Here we give the ionisation energy, electron affinity and band gap of 6 films that contain titanium. The values come from HISS calculations in the unnamed code. The atomic positions and cells had been relaxed with HSE06 before these runs.

```
crystal        crystal structure    film  ionisation energy (eV)  electron affinity (eV)  band gap (eV)
MgTiO3(11-20)                R3c   5.1 Å                   8.354                   2.532           5.82
TiO2(110)                   Pbcn   3.5 Å                   9.442                   3.708           5.73
TiZnO3(10-11)                R-3  12.5 Å                   8.387                   2.954           5.43
Ti3Pb2O8(110)               C2/m  10.6 Å                   6.638                   2.284           4.35
Sr2TiO4(100)              I4/mmm   9.7 Å                   5.306                   1.285           4.02
BaTiS4(001)                 C2/c  13.9 Å                   6.141                   3.455           2.69
```

Of all crystals here, TiO2(110) has the highest ionisation energy. Its value is 9.442 eV. The lowest ionisation energy belongs to Sr2TiO4(100), with 5.306 eV. Crystals with a larger band gap mostly have a higher ionisation energy as well. There are exceptions. Compare MgTiO3(11-20) and TiO2(110): band gap 5.82 eV and 5.73 eV, ionisation energy 8.354 eV and 9.442 eV. Here the crystal with the larger band gap has the lower ionisation energy, against the trend.